## Calculated band gap and effective hole mass for crystals that contain oxygen

For 9 crystals that contain oxygen, the band gap and effective hole mass were calculated with mBJ, using VASP, and the results are collected in the following table. Before the present calculations, all structures were relaxed with HSE06.

```
crystal             band gap (eV)  hole mass (mₑ)
Mg5HgO6 (P-6m2)             0.896             0.6
Sr2NbAlO6 (P4/mmm)          1.425             1.5
Ca2HfTiO6 (P4/mmm)          2.770             1.7
MgNbVO6 (Cm)                3.162             2.6
Si2Bi2O7 (Fd-3m)            3.878             4.2
ZrO2 (Pca2_1)               4.848             2.1
HfGeN2O (Cc)                5.026             3.5
Li8GeSnO8 (Amm2)            5.282             2.0
SrWO4 (I4_1/a)              5.524             3.2
```

As the band gap increases, the effective hole mass mostly increases too. Li8GeSnO8 and Si2Bi2O7 form an exception: with band gap values of 5.282 eV and 3.878 eV, the effective hole mass of Li8GeSnO8 (2.0 mₑ) is smaller than that of Si2Bi2O7 (4.2 mₑ). SrWO4 shows the largest band gap in the table (5.524 eV), while the smallest belongs to Mg5HgO6 (0.896 eV).